# Crystals of space group P-62m that contain tin and their calculated formation energy and lattice parameter a

This table covers 9 crystals of space group P-62m that contain tin. For each crystal it gives the formation energy and lattice parameter a. The values come from calculations with MACE-MPA-0, run in MACE.

\begin{tabular}{lrr}
\hline
crystal & formation energy (eV/atom) & a (Å) \\
\hline
Hf3Sn3O2 & -1.4146 & 6.5913 \\
LaRhSn & -0.9154 & 7.6006 \\
Ti3Co3Si2Sn & -0.6265 & 6.1089 \\
CaCdSn & -0.5070 & 7.6634 \\
AlNi6Sn2 & -0.1890 & 6.9522 \\
Ni6Sn2B & -0.1723 & 6.5609 \\
Ge5Sn & 0.0157 & 7.1458 \\
Ni6Sn2C & 0.0506 & 6.6589 \\
SnBi5 & 0.0973 & 6.1128 \\
\hline
\end{tabular}

In this table, the lattice parameter a and the formation energy show no clear relation. The highest formation energy belongs to SnBi5. The lowest formation energy belongs to Hf3Sn3O2.